We calculated the band gaps of 7 crystals of space group R3m with HSE06, using VASP. The table collects the results. Structure relaxation was done separately, with PBEsol. The mean atomic mass is read off the formula. It is not an output of the calculations.

| crystal | mean atomic mass (u) | band gap (eV) |
|---|---|---|
| Al4GaSb5 | 79 | 1.38 |
| Zn3BeTeS3 | 54 | 1.43 |
| ScAlO3 | 24 | 5.98 |
| Mg2SeS | 40 | 3.75 |
| AlB4P4N | 21 | 1.87 |
| GaIn3P4 | 67 | 1.41 |
| ZnCd4Te5 | 115 | 1.56 |

The band gap ranges from 1.38 eV for Al4GaSb5 up to 5.98 eV for ScAlO3. Crystals with a higher mean atomic mass mostly have a smaller band gap. GaIn3P4 and ZnCd4Te5 are one counterexample. The mean atomic mass of ZnCd4Te5 (115 u) is higher than that of GaIn3P4 (67 u), but the band gap of ZnCd4Te5 (1.56 eV) is larger than that of GaIn3P4 (1.41 eV).